## Crystals with the cubic Laves structure: density, formation energy and volume per atom

Calculations with PET-OMat-S, run in UPET 0.3.1, supply the density, formation energy and volume per atom of the 14 crystals with the cubic Laves structure in the table.

```
crystal,density (g/cm³),formation energy (eV/atom),volume per atom (Å³)
Ga2Pb,8.0,0.051,23.92
Au2Pb,15.0,-0.086,22.23
Au2Bi,15.2,-0.066,21.97
KP2,2.8,0.046,20.24
MgAg2,6.7,-0.084,19.88
GdZn2,8.1,-0.369,19.63
YZn2,6.3,-0.355,19.31
HfMo2,11.4,-0.161,18.05
HfIr2,18.5,-0.667,16.87
ThFe2,11.4,-0.013,16.70
TiZn2,6.5,-0.201,15.18
Cu2Pt,13.7,-0.050,12.98
Co2Mo,9.9,0.025,11.97
TaBe2,9.5,-0.218,11.54
```

Of all entries, Ga2Pb shows the largest volume per atom (23.92 Å³), while TaBe2 shows the smallest (11.54 Å³). In this set, the formation energy does not follow the volume per atom in any recognizable way. For HfIr2 the volume per atom is 16.87 Å³ and for ThFe2 it is 16.70 Å³, almost the same, but the formation energy reaches -0.667 eV/atom and -0.013 eV/atom respectively.